The Fermi velocities of 7 crystals of space group Imm2 were computed with FLEUR, using PW91, and are shown in the following table. Before these calculations, all structures were relaxed with PBEsol. The mean atomic mass in the table is not a result of the calculations. It follows directly from the formula.

\begin{tabular}{lrr}
\hline
crystal & mean atomic mass (u) & mean Fermi velocity (×10⁵ m/s) \\
\hline
Nb2SnS & 84.1 & 3.4 \\
Nb2SiS & 61.5 & 3.2 \\
CoNiCu & 60.4 & 2.3 \\
Nb2GeS & 72.6 & 3.3 \\
PtRu3 & 124.6 & 4.0 \\
PtIr3 & 192.9 & 3.5 \\
Nb2PbS & 106.3 & 2.7 \\
\hline
\end{tabular}

On the whole, a higher mean atomic mass goes together with a higher Fermi velocity in this table. The tendency does not hold for Nb2PbS and Nb2GeS. With 106.3 u against 72.6 u, Nb2PbS has the higher mean atomic mass, but with 2.7 ×10⁵ m/s against 3.3 ×10⁵ m/s, its Fermi velocity is lower. The series Nb2SiS 3.2 ×10⁵ m/s, Nb2GeS 3.3 ×10⁵ m/s, Nb2SnS 3.4 ×10⁵ m/s, Nb2PbS 2.7 ×10⁵ m/s replaces one element by the next heavier member of its group each time. The Fermi velocity goes up at some steps and down at others.